## Worked example: lattice parameter a and Fermi velocity of crystals of space group P3m1 that contain arsenic

In the table that follows, each of 10 crystals of space group P3m1 that contain arsenic is listed with its lattice parameter a and Fermi velocity, as calculated in VASP with PBEsol.

```
crystal   a (Å)  mean Fermi velocity (×10⁵ m/s)
BAsPN     3.033                           3.918
Hg2AsI    4.168                           6.654
VMnBiAs   3.645                           2.236
MnCrAsP   3.418                           2.940
CoCuSbAs  3.816                           4.557
CuRhSbAs  3.917                           5.608
MnWAsP    3.227                           3.465
MnMoAsP   3.228                           3.265
FeCuSbAs  3.799                           3.552
PdPtSbAs  3.980                           6.234
```

The Fermi velocity ranges from 2.236 ×10⁵ m/s for VMnBiAs up to 6.654 ×10⁵ m/s for Hg2AsI. The Fermi velocity and the lattice parameter a tend to rise together: where the Fermi velocity is higher, the lattice parameter a is usually larger too. BAsPN and VMnBiAs go against this tendency. BAsPN has the higher Fermi velocity (3.918 ×10⁵ m/s against 2.236 ×10⁵ m/s), yet its lattice parameter a is smaller: 3.033 Å against 3.645 Å. The series MnCrAsP 2.940 ×10⁵ m/s, MnMoAsP 3.265 ×10⁵ m/s, MnWAsP 3.465 ×10⁵ m/s replaces a single element by the next one down its group, and each step raises the Fermi velocity. Among the crystals, 4 contain manganese. Their mean Fermi velocity is 2.977 ×10⁵ m/s, against 5.087 ×10⁵ m/s for the others.